For 10 crystals of two elements, the Young's modulus, volume per atom and transverse speed of sound were obtained from PET-MAD-S 1.6+D3(BJ) calculations carried out with UPET, and the results are collected in the following table.

| crystal | structure | Young's modulus (GPa) | volume per atom (Å³) | transverse speed of sound (km/s) |
|---|---|---|---|---|
| B6Sb | R-3m | 342.1 | 10.1 | 5.76 |
| ZnO | zinc blende | 105.9 | 11.7 | 2.57 |
| GeC | P6_3mc | 356.0 | 11.8 | 5.04 |
| GeC | zinc blende | 358.7 | 11.8 | 5.06 |
| ZnO | P4_2/mnm | 91.7 | 12.2 | 2.44 |
| Sn3N4 | P6_3/m | 83.2 | 16.6 | 2.26 |
| ZnS | P6_222 | 112.2 | 17.4 | 3.06 |
| Mg2Ge | antifluorite | 112.6 | 21.1 | 3.88 |
| CdSe | zinc blende | 39.9 | 28.4 | 1.61 |
| CdTe | zinc blende | 29.4 | 34.5 | 1.36 |

As a rule, those crystals whose transverse speed of sound is higher also have a Young's modulus that is higher. Not every pair follows the trend. B6Sb, whose transverse speed of sound is higher than that of GeC (P6_3mc) (5.76 km/s versus 5.04 km/s), has a Young's modulus of 342.1 GPa, which is lower than the 356.0 GPa found for GeC (P6_3mc). For the 3 crystals that contain germanium, the transverse speed of sound averages 4.66 km/s. The other crystals have a mean value of 2.72 km/s.